PBE calculations performed in VASP 6.6.1 provide the net spin moments per atom of the 17 crystals that contain manganese collected here. The crystal structures used here had previously been relaxed with LDA. Of the quantities in the table, the mean atomic mass alone is fixed by the formula and is not a calculated result.

| crystal | structure | net moment per atom (μB) | mean atomic mass (u) |
|---|---|---|---|
| Mn2P2O7 | C2/m | 0.909 | 25.8 |
| MnCr2O4 | I4_1md | 0.000 | 31.8 |
| Mn2FeCoB4 | Pm | 0.586 | 33.5 |
| MnCo2O4 | spinel | 0.000 | 33.8 |
| RbMnF3 | cubic perovskite | 0.000 | 39.5 |
| MnCo2Si | Heusler | 1.250 | 50.2 |
| Mn2SeO | I-4m2 | 1.579 | 51.2 |
| MnFe3 | P4/mmm | 1.762 | 55.6 |
| Mn2FeNi3 | Cmmm | 0.806 | 57.0 |
| MnFe3Ge8 | C222 | 0.356 | 67.0 |
| MnFe5Se6 | P-3m1 | 0.199 | 67.3 |
| MnPdGe | P-62m | 1.098 | 78.0 |
| TaMnGe4 | C2/m | 0.164 | 87.7 |
| MnZnTe2 | R3m | 1.229 | 93.9 |
| MnFe2Ni5Pt4 | Pmm2 | 1.172 | 103.4 |
| MnAuSb | P4/nmm | 0.000 | 124.6 |
| Mn2FePt3 | Cmmm | 1.597 | 125.2 |

For MnCo2Si and MnZnTe2, the net spin moment per atom is almost the same (1.250 μB versus 1.229 μB), whereas the mean atomic mass differs clearly (50.2 u versus 93.9 u). Neither a rising nor a falling trend of the mean atomic mass with the net spin moment per atom can be identified in these data.